Table of minimum direct gaps for crystals that contain gallium

For 10 crystals that contain gallium, the minimum direct gaps given here come from PBEsol calculations run in GPAW 26.7.0. Structures used here come from an earlier relaxation with PBE. The mean atomic mass needs no calculation of the crystal and is derived from the formula alone.

```
crystal	mean atomic mass (u)	minimum direct gap (eV)
Al5GaSb6 (P31m)	78	0.672
Sc2GaInS6 (R3)	47	0.974
AlGaIn2O6 (Cm)	42	1.419
Al2GaAsP2 (P3m1)	43	1.506
Sc2GaN3 (Immm)	34	1.677
Sc2Al3GaN6 (C2/m)	27	1.679
GaInBi2O6 (P-6m2)	70	1.819
Al2GaInO6 (Cm)	33	2.561
MgZnGa4O8 (F-43m)	35	2.681
LiMg6GaO8 (P4/mmm)	22	2.847
```

Where the minimum direct gap is larger, the mean atomic mass is mostly lower. The tendency does not hold for GaInBi2O6 and AlGaIn2O6. With a larger minimum direct gap (1.819 eV against 1.419 eV), GaInBi2O6 still has a higher mean atomic mass (70 u against 42 u). The same deviation occurs for MgZnGa4O8 and Sc2Al3GaN6. With a minimum direct gap of 2.681 eV against 1.679 eV, MgZnGa4O8 has the larger minimum direct gap, while its mean atomic mass (35 u) is higher than that of Sc2Al3GaN6 (27 u). Averaged over the 5 crystals that contain oxygen, the minimum direct gap is 2.265 eV, compared with 1.302 eV for the rest. Among these crystals, the largest minimum direct gap belongs to LiMg6GaO8 and the smallest minimum direct gap to Al5GaSb6. Not every crystal listed here has necessarily been made. Some are known only from calculations, which cannot show whether synthesis is possible.